This table covers 10 crystals of space group C2/m. For each it gives shear modulus and Poisson's ratio, as calculated with PBEsol using VASP.

```
crystal    shear modulus (GPa)  Poisson's ratio
YIn2Cu3O6                 33.3           0.3816
Na2LiY3S6                 31.8           0.2344
AlIn4N5                  113.9           0.2523
ScInN2                   115.0           0.2534
NaLiY2Se4                 27.2           0.2381
Lu2ScAlO6                 71.5           0.3273
GeSn3O8                   95.4           0.2907
Sc2AlInN4                129.0           0.2438
Li2HF                     46.8           0.1568
Sr4TiSnO8                 66.3           0.2790
```

Sc2AlInN4 has the highest shear modulus in the table, 129.0 GPa. NaLiY2Se4 has the lowest shear modulus, 27.2 GPa. The shear modulus and the Poisson's ratio show no clear relation here.